**Densities of states near the Fermi level: results for crystals that contain tantalum**

This table covers 7 crystals that contain tantalum. Listed are densities of states near the Fermi level, calculated at the r2SCAN level with VASP 6.6.1. The calculations used structures previously relaxed with PBEsol. Unlike the other columns, mean atomic mass follows from the formula alone.

| crystal | structure | mean atomic mass (u) | DOS within 0.2 eV of the Fermi level (states/eV per atom) |
|---|---|---|---|
| TaNbC2 | P4/mmm | 74 | 0.320 |
| ScTaP2 | P-3m1 | 72 | 0.307 |
| TaNbSe5 | Amm2 | 96 | 0.575 |
| Sr2TiTaO6 | I4/m | 50 | 0.221 |
| TaNb3N4 | Imm2 | 64 | 0.066 |
| TaNbMn4 | F-43m | 82 | 0.759 |
| CsTaTe3 | P6_3/mmc | 139 | 0.384 |

In most pairs of crystals, the one with the higher density of states near the Fermi level also has the higher mean atomic mass. TaNbMn4 and CsTaTe3 do not fit this pattern. Density of states near the Fermi level is higher for TaNbMn4 (0.759 states/eV per atom against 0.384 states/eV per atom), while its mean atomic mass is lower (82 u against 139 u). At the top of the density of states near the Fermi level range is TaNbMn4 with 0.759 states/eV per atom. At the bottom is TaNb3N4 with 0.066 states/eV per atom.